The table lists the volume per atom, lattice parameter c and density of 6 crystals of space group P4/nmm that contain chlorine, calculated with SevenNet-0 in SevenNet.

| crystal | volume per atom (Å³) | c (Å) | density (g/cm³) |
|---|---|---|---|
| SrClF | 20.4 | 7.04 | 3.86 |
| YClO | 17.4 | 6.77 | 4.47 |
| SrAgSCl | 23.5 | 9.31 | 4.64 |
| LaClO | 19.9 | 7.00 | 5.31 |
| LuClO | 18.9 | 8.28 | 6.62 |
| PbClF | 21.1 | 7.39 | 6.87 |

With 9.31 Å, SrAgSCl shows the largest lattice parameter c of the crystals listed, whereas YClO shows the smallest lattice parameter c, 6.77 Å. For the majority of entries, a larger volume per atom is accompanied by a larger lattice parameter c. SrClF and LuClO depart from this tendency. SrClF has the larger volume per atom (20.4 Å³ against 18.9 Å³), yet its lattice parameter c (7.04 Å) is smaller than that of LuClO (8.28 Å).